# Films with (110) faces that contain cobalt: surface energy, density of states near the Fermi level and mean nearest-neighbour distance

This entry collects the surface energy, density of states near the Fermi level and mean nearest-neighbour distance of 18 films with (110) faces that contain cobalt. All values come from PBE calculations run in VASP 6.6.1.

```
crystal         crystal structure    film  surface energy (J/m²)  DOS within 0.2 eV of the Fermi level (states/eV per atom)  mean nearest-neighbour distance (Å)
AlCo(110)               CsCl type  14.1 Å                   2.12                                                       0.51                                2.441
Al3CoNiPt(110)               P4mm   6.1 Å                   1.63                                                       0.61                                2.495
TiAlCo2(110)               P4/mmm   6.2 Å                   1.89                                                       0.63                                2.460
CoSi2(110)               fluorite   3.8 Å                   1.58                                                       0.64                                2.287
TiBeCo2(110)              Heusler   7.9 Å                   2.51                                                       0.65                                2.347
CoRuSi2(110)               P4/mmm   4.1 Å                   1.37                                                       0.76                                2.389
FeCo(110)               CsCl type   4.0 Å                   2.23                                                       0.78                                2.365
HfCo(110)               CsCl type   4.5 Å                   1.61                                                       0.81                                2.495
MnCo2Pd(110)                 P4mm   7.8 Å                   1.82                                                       0.91                                2.449
CoNi3B2(110)                 Fmm2   3.6 Å                   2.26                                                       0.91                                1.944
CoGe(110)                    C2/m   3.6 Å                   1.40                                                       0.95                                2.277
Al2CoNi(110)                 Pmm2   6.5 Å                   1.34                                                       0.99                                2.428
ZnFeCo2(110)               P4/mmm   6.1 Å                   1.98                                                       1.00                                2.418
CoMoSi(110)          half-Heusler   3.9 Å                   2.08                                                       1.13                                2.269
Co3NiB2(110)                 Fmm2   3.6 Å                   2.35                                                       1.15                                1.957
CoCu2(110)               fluorite   3.9 Å                   1.12                                                       1.28                                2.395
TiCoAuMo(110)                P4mm   6.7 Å                   1.79                                                       1.31                                2.545
Fe2CoNi(110)               P4/mmm   3.6 Å                   2.30                                                       1.32                                2.434
```

The mean nearest-neighbour distance and the density of states near the Fermi level show no clear relation in this table. The 4 crystals that contain aluminium have a mean density of states near the Fermi level of 0.69 states/eV per atom, while the remaining ones average 0.97 states/eV per atom.